**Crystals that contain strontium compared by minimum optical phonon frequency and band gap**

We ran PBEsol calculations in VASP for 19 crystals that contain strontium, and the table gives their minimum optical phonon frequency and band gap.

| crystal | min. optical phonon at Γ (cm⁻¹) | band gap (eV) |
|---|---|---|
| SrF2 (fluorite) | 217 | 6.84 |
| Sr2HN (R-3m) | 108 | 1.74 |
| Sr2MoO4 (I4/mmm) | 102 | 0.00 |
| SrLi2SnS4 (I-42m) | 96 | 2.42 |
| SrHfC4 (C2/m) | 94 | 0.00 |
| SrMg2AlIn (I4mm) | 92 | 0.00 |
| Sr2BrN (R-3m) | 80 | 1.84 |
| SrClF (P6_3/mmc) | 73 | 5.40 |
| Sr2NiCuSb2 (P-6m2) | 62 | 0.00 |
| SrFe2Bi2 (I4/mmm) | 62 | 0.00 |
| SrTi2PbO6 (Pmm2) | 59 | 2.05 |
| SrCa2AsN (P4/mmm) | 16 | 0.20 |
| SrTiO3 (Amm2) | -25 | 1.88 |
| SrAlSn (P-6m2) | -27 | 0.00 |
| SrCu2As2 (I4/mmm) | -50 | 0.00 |
| Sr2NbGaO6 (P4/mmm) | -51 | 0.76 |
| BaSrO2 (P4/mmm) | -84 | 2.03 |
| SrHfSb2S2 (P4mm) | -98 | 0.00 |
| SrPbO3 (I4/mcm) | -129 | 0.21 |

A close match in band gap does not mean a close minimum optical phonon frequency: SrTi2PbO6 (2.05 eV, 59 cm⁻¹) and BaSrO2 (2.03 eV, -84 cm⁻¹) show this. Knowing the band gap of a crystal in this table tells little about its minimum optical phonon frequency. We record imaginary phonon frequencies as negative numbers in the table. A structure with any of these is not stable in this form.